Calculated band gap and volume per atom of crystals that contain bismuth

For 8 crystals that contain bismuth we calculated the band gap and volume per atom with PBEsol in CP2K 2026.2, and the results are in the table below.

| crystal | structure | band gap (eV) | volume per atom (Å³) |
|---|---|---|---|
| Ca2TaBiO6 | C2/m | 2.34 | 13.981 |
| GaInBi2O6 | P-6m2 | 1.17 | 14.771 |
| ScNiBi | half-Heusler | 0.20 | 20.013 |
| TlBiS2 | R-3m | 0.16 | 26.531 |
| Rb5Sr2Bi3 | I4/mmm | 0.00 | 47.684 |
| AuBiSe4 | P2/m | 0.00 | 25.409 |
| NaBi | P4/mmm | 0.00 | 28.679 |
| BiSb3 | R-3m | 0.00 | 32.683 |

On the whole, the volume per atom and the band gap move in opposite directions: a larger volume per atom tends to come with a smaller band gap. TlBiS2 and AuBiSe4 go the other way. Although the volume per atom of TlBiS2 (26.531 Å³) is larger than that of AuBiSe4 (25.409 Å³), the band gap of TlBiS2 (0.16 eV) is larger than that of AuBiSe4 (0.00 eV).